## Volume per atom, band gap and effective hole mass for a set of crystals of space group Pmm2

This table holds calculated volume per atom, band gap and effective hole mass for 8 crystals of space group Pmm2. The method is PBE, the program VASP. The mean atomic mass needs no calculation beyond the formula.

```
crystal,volume per atom (Å³),mean atomic mass (u),band gap (eV),hole mass (mₑ)
Mg2Hg2Te3Se,33.76,113.95,0.43,0.1
ZnCd3Se4,28.14,89.81,0.57,0.2
AlIn3P4,24.88,61.92,0.96,0.2
Al3Ga3P5N,19.15,38.25,1.15,0.3
Zr2PdPtSiGe,19.38,97.44,0.78,0.5
YSc2AlGa2N6,11.17,35.77,1.07,0.5
Ba2Ti2SO5,15.65,48.24,1.29,1.0
Zr2HfMoO8,11.03,48.74,0.48,2.0
```

Of all entries, Ba2Ti2SO5 has the largest band gap (1.29 eV) and Mg2Hg2Te3Se the smallest (0.43 eV). Crystals with a larger band gap mostly have a lower mean atomic mass. Zr2PdPtSiGe and Zr2HfMoO8 run against this: Zr2PdPtSiGe has the larger band gap (0.78 eV against 0.48 eV), yet its mean atomic mass is higher (97.44 u against 48.74 u).